Values of minimum direct gaps for 14 crystals that contain niobium follow. They were calculated with revTPSS in VASP. The structures used here were relaxed with PBE in advance. Unlike the other columns, the mean atomic mass is taken from the formula.

| crystal | minimum direct gap (eV) | mean atomic mass (u) |
|---|---|---|
| NbGaC2 (P6_3mc) | 0.969 | 46.66 |
| Nb2O5 (I4/mmm) | 1.114 | 37.97 |
| Rb3NbTe4 (I-42m) | 1.653 | 107.46 |
| LuNbN2F2 (P-4m2) | 2.041 | 55.65 |
| LuNbO4 (P-4m2) | 2.048 | 55.31 |
| Nb2O5 (Cmmm) | 2.061 | 37.97 |
| Li2Nb2PbO7 (I4/mmm) | 2.089 | 43.24 |
| Nb2O5 (Pmm2) | 2.186 | 37.97 |
| KLiTaNbO6 (R3) | 2.642 | 41.59 |
| LiNbO3 (R-3c) | 2.678 | 29.57 |
| Rb3NbO8 (I-42m) | 3.047 | 39.78 |
| Cs3NbO8 (I-42m) | 3.086 | 51.64 |
| La3NbO7 (Cmcm) | 3.098 | 56.51 |
| Nb2O5 (Pmmn) | 3.211 | 37.97 |

Across the table, minimum direct gap and mean atomic mass vary without a clear relation. The 11 crystals that contain oxygen have a mean minimum direct gap of 2.478 eV, the others one of 1.554 eV. Of all entries, Nb2O5 (Pmmn) has the largest minimum direct gap and NbGaC2 the smallest minimum direct gap, at 3.211 eV and 0.969 eV.